# Band gap, density and volume per atom of crystals that contain tellurium

For 13 crystals that contain tellurium, the band gap, density and volume per atom given below were obtained from r2SCAN calculations performed in GPAW 26.7.0.

```
crystal     structure  band gap (eV)  density (g/cm³)  volume per atom (Å³)
ZnAlSbTe          R3m          1.649            4.913                28.877
Mg2Zn2TeS3       Amm2          1.579            3.588                23.319
NaSbTeSe         P2/m          0.742            5.036                28.962
GaIn3Te4         I422          0.267            6.025                31.850
InTe        NiAs type          0.000            6.632                30.350
Al2CuAgTe4       Ama2          0.000            5.225                29.231
GeBiSbTe4       I-4m2          0.000            6.614                32.775
Bi2Te3           R-3m          0.000            7.947                33.462
AgBiTe2        P4/mmm          0.000            7.980                29.760
ZnPb3Te4         Cmmm          0.000            7.813                31.812
LiBTe2            R3m          0.000            4.799                23.613
InTe        rock salt          0.000            6.693                30.074
Sn3Te2Se        P-3m1          0.000            6.289                30.379
```

The data show a tendency for the volume per atom to be larger in crystals whose density is higher. Comparing AgBiTe2 with GaIn3Te4 gives a counterexample. The density of AgBiTe2 (7.980 g/cm³) exceeds that of GaIn3Te4 (6.025 g/cm³), while the volume per atom of AgBiTe2 (29.760 Å³) is smaller than that of GaIn3Te4 (31.850 Å³). Density is the mean atomic mass divided by the volume per atom. With the mass in u and the volume in Å³, the quotient is multiplied by 1.6605 to give g/cm³. The density of AgBiTe2, 7.980 g/cm³, is the highest density in the set. At the other end lies Mg2Zn2TeS3, with 3.588 g/cm³.